Listed below are the elastic constant C33, mean nearest-neighbour distance and refractive index of 12 crystals that contain aluminium, as calculated with PBEsol in VASP 6.6.1.

```
crystal            C33 (GPa)  mean nearest-neighbour distance (Å)  long-wavelength refractive index
AlAs (wurtzite)          147                                2.457                               3.1
GaAlN2 (R3m)             414                                1.905                               2.3
AlAuS2 (R-3m)            352                                2.311                               2.8
ScAl2InN4 (I-4)          203                                1.958                               2.5
AlGa2InO6 (P-3m1)        309                                1.961                               2.0
BeAl2SiN4 (I-42m)        337                                1.797                               2.1
Al3AsP2 (P3m1)           158                                2.382                               3.0
ScAl2N3 (P3m1)           374                                1.922                               2.4
AlInP2 (P3m1)            153                                2.412                               3.1
Y2ScAlO6 (R3)            171                                2.013                               2.1
CaAl2Se4 (I-4)            26                                2.471                               2.5
Al5InP6 (P31m)           166                                2.378                               3.0
```

The highest elastic constant C33 in the table belongs to GaAlN2, at 414 GPa, and the lowest to CaAl2Se4, at 26 GPa. As a tendency, elastic constant C33 drops as mean nearest-neighbour distance grows. Entries with a larger mean nearest-neighbour distance generally show a lower elastic constant C33. Not every pair follows this. AlAuS2 has a larger mean nearest-neighbour distance than ScAl2InN4, 2.311 Å against 1.958 Å, yet its elastic constant C33 is higher: 352 GPa against 203 GPa. Of the entries, 4 contain nitrogen. Their mean elastic constant C33 is 332 GPa, while the remaining crystals average 185 GPa.